## Table of elastic constant C33, longitudinal speed of sound and elastic constant C11 for crystals that contain indium

This table covers 13 crystals that contain indium. Its columns give the elastic constant C33, longitudinal speed of sound and elastic constant C11. The numbers come from PET-OMat-S calculations run in UPET.

| crystal | structure | C33 (GPa) | longitudinal speed of sound (km/s) | C11 (GPa) |
|---|---|---|---|---|
| InCuAuBi | P3m1 | 105 | 2.96 | 88.52 |
| LiIn2H6 | P321 | 39 | 3.36 | 36.84 |
| In4CoPd | P4/mmm | 95 | 3.58 | 107.64 |
| In4NiPd | P4/mmm | 107 | 3.66 | 107.83 |
| In3NiCu | P3m1 | 159 | 3.79 | 107.21 |
| In3Ni6CuAg2 | P-6m2 | 194 | 4.33 | 145.19 |
| ThIn4C4 | I4/m | 267 | 4.48 | 180.10 |
| AlInAs2 | P3m1 | 115 | 4.58 | 98.04 |
| AlIn4P2N3 | R3m | 188 | 4.96 | 119.65 |
| ZrTaInC | P-6m2 | 246 | 5.02 | 240.83 |
| ScZrInC | P-6m2 | 138 | 5.24 | 189.33 |
| ScInN2 | P4/nmm | 268 | 7.12 | 347.80 |
| YSc2InN4 | I-4m2 | 298 | 7.46 | 293.61 |

The elastic constant C11 and the longitudinal speed of sound tend to move together. Where the elastic constant C11 is higher, the longitudinal speed of sound is usually higher too. A few crystals may not follow this. Not every crystal follows this trend. Compare In4NiPd with AlInAs2. In4NiPd has the higher elastic constant C11 of the two, 107.83 GPa against 98.04 GPa. Yet its longitudinal speed of sound is lower, 3.66 km/s against 4.58 km/s. Take the 3 crystals that contain scandium. Their longitudinal speed of sound averages 6.61 km/s. The other crystals average 4.07 km/s.